Calculated substitution energy and change in volume per atom for lithium-doped crystals

For this comparison I took 13 lithium-doped crystals and calculated their substitution energy and change in volume per atom with r2SCAN, using the unnamed plane-wave code.

```
crystal      crystal structure                                                              defect  substitution energy (eV)  change in volume (%)
NaMgBO3                   C2/c                                          Li-doped, cell of 36 atoms                      0.06                -0.873
NbN                    WC type                                          Li-doped, cell of 36 atoms                      2.26                -0.799
Zn4BeTe2Se3               Imm2                                          Li-doped, cell of 30 atoms                     -0.22                -0.267
Ge3SnC4                     Pm                                          Li-doped, cell of 32 atoms                      0.84                 0.662
HfGaNi                   P-62m                                          Li-doped, cell of 27 atoms                      1.67                 0.005
MgSc                 CsCl type                                          Li-doped, cell of 32 atoms                      0.61                -0.347
MnPd                 CsCl type                                          Li-doped, cell of 32 atoms                      0.93                 0.043
GaNi                 CsCl type                                          Li-doped, cell of 32 atoms                      0.16                 0.574
Mg2Zn3CdO6                  Cm                                          Li-doped, cell of 36 atoms                      3.54                -0.914
Pb5Te3Se2                 R-3m                                          Li-doped, cell of 30 atoms                     -0.25                -2.067
AgAu3                   I4/mmm                                          Li-doped, cell of 32 atoms                     -1.04                -0.685
BeCdSn2As4               I-42m                                          Li-doped, cell of 40 atoms                      0.40                 1.274
ScZnAlO4                   R3m  Li-doped, −3% biaxial strain in the (0001) plane, cell of 28 atoms                      0.94                -0.470
```

Knowing the change in volume per atom of a crystal in this table does not help much in guessing its substitution energy. Of all the crystals in the table, Li-doped Mg2Zn3CdO6 has the highest substitution energy, 3.54 eV. The lowest substitution energy, -1.04 eV, belongs to Li-doped AgAu3. These are neutral defects, with energies counted for atoms exchanged with the pure elements.